Calculated elastic constant C44 and density of states near the Fermi level of crystals of three elements

The elastic constant C44 and density of states near the Fermi level of 15 crystals of three elements were obtained from r2SCAN calculations performed with VASP and are collected in the table.

| crystal | C44 (GPa) | DOS within 0.2 eV of the Fermi level (states/eV per atom) |
|---|---|---|
| TaFe2W (Heusler) | 85.5 | 0.80 |
| SnSF2 (P4/mmm) | 24.7 | 0.74 |
| ZrCo2Si2 (I4/mmm) | 128.8 | 0.44 |
| NiPd2Sn (P4/mmm) | 78.5 | 0.43 |
| In2SbN (P-4m2) | 22.6 | 0.41 |
| V2FeW (Heusler) | 96.8 | 0.41 |
| MgNi2Sb (Heusler) | 75.8 | 0.40 |
| Zr2CO (P4/mmm) | 111.1 | 0.36 |
| Sr2Ti2O5 (P4/mmm) | 74.5 | 0.33 |
| SrWO3 (cubic perovskite) | 55.4 | 0.33 |
| Al4Ni3Ag (P4/mmm) | 110.1 | 0.31 |
| Hf3InN4 (Pm-3m) | 99.7 | 0.29 |
| CdAg2Au (Heusler) | 55.2 | 0.27 |
| MnAu2Sn (Heusler) | 24.1 | 0.26 |
| Zr3TaC4 (Pm-3m) | 186.1 | 0.18 |

No clear relation between the elastic constant C44 and the density of states near the Fermi level is apparent in this table. When the crystals are divided according to whether they contain zirconium, mean elastic constants C44 of 142.0 GPa (for the 3 that do) and 66.9 GPa (for the others) are found. The extremes of the elastic constant C44 are given by Zr3TaC4 with 186.1 GPa at the upper end and by In2SbN with 22.6 GPa at the lower end.